Calculated band gaps of crystals that contain gallium

Calculations with r2SCAN in GPAW provided the band gaps of the 11 crystals that contain gallium listed here. Before these calculations, all structures had been relaxed with PBE. Only the chemical formula is needed for the mean atomic mass, so it is not a result of the calculations.

```
crystal,band gap (eV),mean atomic mass (u)
Ga3AlAs4 (P3m1),0.9,67
AlGa2In3As3P3 (P31m),0.5,69
GaBP2 (I2_12_12_1),1.2,36
AlGaSe3 (R3c),0.4,67
GaInBiAs (R3m),0.0,117
Al2Ga2Sb3As (Fmm2),0.6,79
GaIn3Se6 (R3),0.0,89
AlGaO3 (R-3),4.5,29
GaAlN2 (Pmn2_1),3.4,31
Al4Ga2Sb4AsP (P3m1),0.5,70
CsGaS2 (C2/c),3.5,67
```

Averaged over the 3 crystals that contain indium, the band gap is 0.2 eV, compared with 1.9 eV for the rest. The mean atomic mass and the band gap tend to run in opposite directions: a higher mean atomic mass usually comes with a smaller band gap. Al2Ga2Sb3As and AlGaSe3 run against this tendency. The mean atomic mass is 79 u for Al2Ga2Sb3As and 67 u for AlGaSe3, but the band gap of Al2Ga2Sb3As, 0.6 eV, is larger than that of AlGaSe3, 0.4 eV.